The density of states near the Fermi level, degree of spin polarisation near the Fermi level and maximum atomic spin moment of crystals of three elements from calculation

For 7 crystals of three elements, the table gives the density of states near the Fermi level, degree of spin polarisation near the Fermi level and maximum atomic spin moment as calculated with LDA in VASP. All crystal structures were relaxed beforehand with rVV10. The mean atomic mass follows from the formula and is not a calculated result.

```
crystal	structure	DOS within 0.2 eV of the Fermi level (states/eV per atom)	mean atomic mass (u)	degree of spin polarisation (%)	max. spin moment of an atom (μB)
V2Ge2Te5	P-3m1	0.9	98.3	95.76	2.00
Cr2Pb2Te5	P-3m1	0.3	128.5	62.93	3.13
Mn2Pb2Te5	P-3m1	0.4	129.1	59.15	3.79
Co2CCl2	P-3m1	0.8	40.2	47.78	0.58
V2Pb2Te5	P-3m1	0.9	128.3	92.20	2.05
CrPtS4	P2/m	0.5	62.6	48.90	2.44
Pt2MoS6	C2/m	0.5	75.4	35.26	0.95
```

In general, the mean atomic mass is higher for crystals whose maximum atomic spin moment is larger. Compared with V2Ge2Te5, CrPtS4 has the larger maximum atomic spin moment (2.44 μB against 2.00 μB), yet its mean atomic mass is lower, at 62.6 u against 98.3 u. The mean maximum atomic spin moment is 2.99 μB for the 3 crystals that contain lead and 1.49 μB for the others. The maximum atomic spin moment ranges from 0.58 μB for Co2CCl2 to 3.79 μB for Mn2Pb2Te5.